**Crystals of three elements: mean nearest-neighbour distance and density**

Calculations with rigid-ion Morse in LAMMPS gave the mean nearest-neighbour distance and density of 11 crystals of three elements. The table shows the results. Unlike the other columns, the mean atomic mass is not computed. It is fixed by the formula.

```
crystal                    mean nearest-neighbour distance (Å)  mean atomic mass (u)  density (g/cm³)
BaMgO2 (P4/mmm)                                           2.54                  48.4              4.9
MgZn4O5 (C2/m)                                            2.08                  36.6              6.6
GdAlO3 (cubic perovskite)                                 2.05                  46.4              7.1
CoSnO3 (R32)                                              2.03                  45.1              6.6
MgTiO3 (I4/mcm)                                           1.98                  24.0              3.8
ZrSiO4 (Pmn2_1)                                           1.84                  30.6              4.8
TiSi3O8 (C2/m)                                            1.83                  21.7              4.1
GeSnO4 (R-3m)                                             1.77                  42.6              2.9
GeSnO4 (P6_3mc)                                           1.75                  42.6              2.9
SnSiO4 (I4_1/a)                                           1.71                  35.1              5.7
MgSiO3 (Ibam)                                             1.68                  20.1              2.3
```

Crystals with a higher density mostly have a larger mean nearest-neighbour distance as well. SnSiO4 and MgTiO3 go against this trend. SnSiO4 has the higher density of the two, 5.7 g/cm³ against 3.8 g/cm³. Yet its mean nearest-neighbour distance is smaller: 1.71 Å against 1.98 Å. This is not the only exception. For CoSnO3 and BaMgO2, the density is 6.6 g/cm³ and 4.9 g/cm³, so CoSnO3 has the higher density. The mean nearest-neighbour distance is 2.03 Å for CoSnO3 and 2.54 Å for BaMgO2, so the mean nearest-neighbour distance of CoSnO3 is smaller. The density ranges from 2.3 g/cm³ for MgSiO3 to 7.1 g/cm³ for GdAlO3.